### Results for point defects in crystals that contain selenium: maximum gap near the Fermi level, distance to the site's neighbours and change in volume per atom

Using the unnamed code, the maximum gap near the Fermi level, distance to the site's neighbours and change in volume per atom of 17 point defects in crystals that contain selenium were calculated with PBEsol. The results are tabulated below.

| crystal | crystal structure | defect | max. gap near the Fermi level (eV) | mean distance to neighbours (Å) | change in volume (%) |
|---|---|---|---|---|---|
| In2SeS2 | Cc | 12.5% Cl | 1.28 | 2.85 | -0.34 |
| MgCdSeS | Pmm2 | Te-doped, cell of 32 atoms | 1.45 | 2.74 | 1.39 |
| Mg2SeS | R3m | Cl-doped, cell of 32 atoms | 2.29 | 2.63 | 0.86 |
| Cd2SeS | P-4m2 | Sb-doped, cell of 32 atoms | 0.32 | 2.72 | 1.17 |
| CdSe | Cmc2_1 | 12.5% As, −0.8% biaxial strain in the (11-20) plane | 0.35 | 2.57 | -0.43 |
| Al2CuAsSe2 | I-4m2 | Bi-doped, cell of 30 atoms | 0.26 | 2.65 | 2.27 |
| Zn3Al2Se6 | R3 | I-doped, cell of 44 atoms | 1.78 | 2.89 | 1.82 |
| Zn5Be2Se3S4 | R3m | Sb-doped, cell of 42 atoms | 1.00 | 2.47 | 1.06 |
| Sn2Pb4Te5Se | P3m1 | Ag-doped, cell of 36 atoms | 0.40 | 3.03 | -2.02 |
| Zn2TeSe | P2 | Br-doped, cell of 24 atoms | 0.64 | 2.99 | 2.48 |
| Bi2SeO2 | I4/mmm | 7.69% Te | 0.37 | 3.55 | 0.79 |
| Mg2SnSe3 | Immm | Bi-doped, cell of 30 atoms | 0.69 | 2.93 | 0.56 |
| Pb5TeSeS3 | R3m | In-doped, cell of 40 atoms | 0.23 | 2.75 | -0.90 |
| MgSe | zinc blende | Cl-doped, cell of 54 atoms | 2.40 | 2.68 | -0.11 |
| HfCu2Se3 | C2/m | I-doped, cell of 24 atoms | 0.56 | 2.88 | 3.05 |
| Zn2CdSe3 | P6_3mc | Ga-doped, cell of 36 atoms | 0.48 | 2.51 | 1.35 |
| GaCuSe2 | I-42d | Ir-doped, cell of 32 atoms | 0.23 | 2.38 | -0.41 |

At the top of the range in change in volume per atom stands I-doped HfCu2Se3 with 3.05 %. At the bottom stands Ag-doped Sn2Pb4Te5Se with -2.02 %. No clear relation between the maximum gap near the Fermi level and the change in volume per atom is seen in this table.